The table below covers 9 point defects in crystals that contain iron. Its columns give the maximum shift of a host atom and defect formation energy. None of these values was measured. They come from MACE-MPA-0 calculations in MACE 0.3.16.

```
crystal     crystal structure                                             defect  max. shift of a host atom (Å)  defect formation energy (eV)
ZnFe2HgSb4              P-3m1                Zn-on-Hg antisite, cell of 48 atoms                           0.12                         −0.25
FeCoNi                   P3m1                Co-on-Fe antisite, cell of 27 atoms                           0.02                         −0.12
Fe2As                  P4/nmm  As-on-Fe antisite (9-fold site), cell of 24 atoms                           0.17                          0.77
FeRu2Sn               Heusler                Fe-on-Sn antisite, cell of 32 atoms                           0.09                          1.05
Al3FeCo4                Im-3m                Al-on-Co antisite, cell of 32 atoms                           0.11                          1.07
Fe2B                   I4/mcm                 Fe-on-B antisite, cell of 24 atoms                           0.10                          1.58
Lu2Al3Fe                 R-3m                       Lu vacancy, cell of 23 atoms                           0.21                          2.17
ZrFe4P2              P4_2/mnm                Fe-on-Zr antisite, cell of 28 atoms                           0.09                          3.67
LaFe4P12                 Im-3                       Fe vacancy, cell of 33 atoms                           0.11                          3.90
```

Knowing the maximum shift of a host atom of a crystal in this table does not tell you much about its defect formation energy. The maximum shift of a host atom spans a range from 0.02 Å for the Co-on-Fe antisite in FeCoNi to 0.21 Å for the Lu vacancy in Lu2Al3Fe.

The defects are neutral. Their energies are for atoms exchanged with the pure elements.